Below are minimum direct gap, mean nearest-neighbour distance and density of 14 crystals that contain hafnium. They come from AM05 calculations run in VASP. The mean atomic mass is not a result of the calculations. It follows from the formula.

| crystal | structure | mean atomic mass (u) | minimum direct gap (eV) | mean nearest-neighbour distance (Å) | density (g/cm³) |
|---|---|---|---|---|---|
| HfS2 | Pca2_1 | 80.9 | 1.38 | 2.4990 | 7.0 |
| HfCdO3 | Pnma | 67.8 | 2.49 | 2.1136 | 9.1 |
| SrHf2SnO6 | P4/mmm | 65.9 | 2.85 | 2.2165 | 8.0 |
| Ba2ZrHfO6 | P4/mmm | 64.0 | 3.47 | 2.2508 | 7.3 |
| Ba2HfTiO6 | P4/mmm | 59.7 | 2.35 | 2.1803 | 7.3 |
| Hf2TiO6 | P-3m1 | 55.6 | 1.98 | 2.1033 | 9.2 |
| ZrHfGe2O6 | R3m | 51.1 | 3.65 | 1.9880 | 6.0 |
| Sr2HfTiO6 | P4/mmm | 49.8 | 2.06 | 2.1336 | 6.4 |
| HfTiO4 | Pmc2_1 | 48.4 | 2.96 | 1.8952 | 4.4 |
| HfTiGe2O6 | Fm-3m | 46.8 | 1.75 | 2.1068 | 6.3 |
| Hf2TiSiO8 | I-4m2 | 46.7 | 3.76 | 1.7792 | 6.8 |
| HfSiO4 | Cmmm | 45.1 | 1.83 | 1.8483 | 7.4 |
| HfAl2SnO6 | P4/mmm | 44.7 | 2.18 | 1.9748 | 7.4 |
| Mg2HfTiO6 | Fm-3m | 37.1 | 1.27 | 2.0943 | 5.1 |

Sorting by the mean nearest-neighbour distance roughly sorts the crystals by the mean atomic mass as well, in the same direction. The tendency does not hold for HfTiGe2O6 and ZrHfGe2O6. HfTiGe2O6 has a larger mean nearest-neighbour distance (2.1068 Å vs. 1.9880 Å). Its mean atomic mass is nonetheless lower (46.8 u vs. 51.1 u). Of all entries, HfS2 has the largest mean nearest-neighbour distance (2.4990 Å). Hf2TiSiO8 has the smallest (1.7792 Å).